Crystals that contain platinum: net spin moment per atom, density and volume per atom

The table below lists 13 crystals that contain platinum. For each crystal it gives the net spin moment per atom, density and volume per atom. All values were calculated with optB88-vdW in VASP.

| crystal | structure | net moment per atom (μB) | density (g/cm³) | volume per atom (Å³) |
|---|---|---|---|---|
| MnPt | P4/mmm | 2.2 | 13.80 | 15.037 |
| Ni6PdPt | P4/mmm | 0.6 | 11.20 | 12.115 |
| MnFe2Pt | P-6m2 | 2.3 | 11.09 | 13.545 |
| LaNi2Pt3 | Cmmm | 0.1 | 13.48 | 17.274 |
| Mn3AlPt4 | Im-3m | 1.6 | 13.42 | 15.032 |
| NiCu2Pt | R3m | 0.1 | 12.28 | 12.878 |
| FeNiPt2 | Pmmm | 1.0 | 15.29 | 13.706 |
| Fe2CoPt | P-6m2 | 1.8 | 11.81 | 12.857 |
| CoNiPt2 | Pmmm | 0.8 | 15.66 | 13.462 |
| MnNi6Pt | P4/mmm | 0.8 | 10.66 | 11.726 |
| Ti2Co3Pt3 | R-3m | 0.3 | 13.01 | 13.682 |
| CoCu2Pt | R3m | 0.5 | 12.24 | 12.921 |
| Al2CoPt | Heusler | 0.3 | 9.63 | 13.282 |

Now compare the volume per atom with the density. Crystals with a larger volume per atom mostly have a higher density as well. This is a tendency, not a strict rule. Here is one exception. The volume per atom of MnFe2Pt is 13.545 Å³, and that of NiCu2Pt is 12.878 Å³. So MnFe2Pt has the larger volume per atom. But the density of MnFe2Pt is lower: 11.09 g/cm³, compared with 12.28 g/cm³ for NiCu2Pt. We can compute density from two numbers. The first is the mean atomic mass in u. The second is the volume per atom in Å³. Divide the first by the second and multiply by 1.6605. The result is the density in g/cm³. The density is highest for CoNiPt2. Its value is 15.66 g/cm³. The density is lowest for Al2CoPt. Its value is 9.63 g/cm³.